# The density of states near the Fermi level and lattice parameter a of crystals of space group P3m1 that contain tellurium from calculation

The 14 crystals of space group P3m1 that contain tellurium in the table were treated with LDA in SIESTA, and their density of states near the Fermi level and lattice parameter a are given as calculated. The mean atomic mass is independent of the calculations, being determined by the formula.

| crystal | DOS within 0.2 eV of the Fermi level (states/eV per atom) | a (Å) | mean atomic mass (u) |
|---|---|---|---|
| AuPb2SbTe5 | 0.7 | 4.350 | 152 |
| GaGe2SbTe5 | 0.3 | 4.154 | 108 |
| TaMoTe2Se2 | 0.5 | 3.449 | 115 |
| ZrNbTeS3 | 0.7 | 3.412 | 68 |
| TiTeSe | 0.4 | 3.566 | 85 |
| NbReTeS3 | 0.6 | 3.268 | 84 |
| Sn2TeSeS2 | 0.2 | 3.800 | 85 |
| AuSn2SbTe5 | 0.5 | 4.333 | 133 |
| NbVTeS3 | 0.7 | 3.312 | 61 |
| In2Te3 | 0.4 | 4.402 | 122 |
| ZrWTeS3 | 0.6 | 3.293 | 83 |
| TaWTeSe3 | 0.6 | 3.382 | 122 |
| AuGe2SbTe5 | 0.6 | 4.216 | 122 |
| Pd3TeSe5 | 0.4 | 3.785 | 94 |

The smallest lattice parameter a, 3.268 Å, belongs to NbReTeS3, and the largest, 4.402 Å, to In2Te3. Crystals with a higher mean atomic mass tend to have a larger lattice parameter a as well. One departure from this trend concerns TaWTeSe3 and Sn2TeSeS2. Although the mean atomic mass of TaWTeSe3 is higher (122 u versus 85 u), its lattice parameter a is smaller (3.382 Å versus 3.800 Å).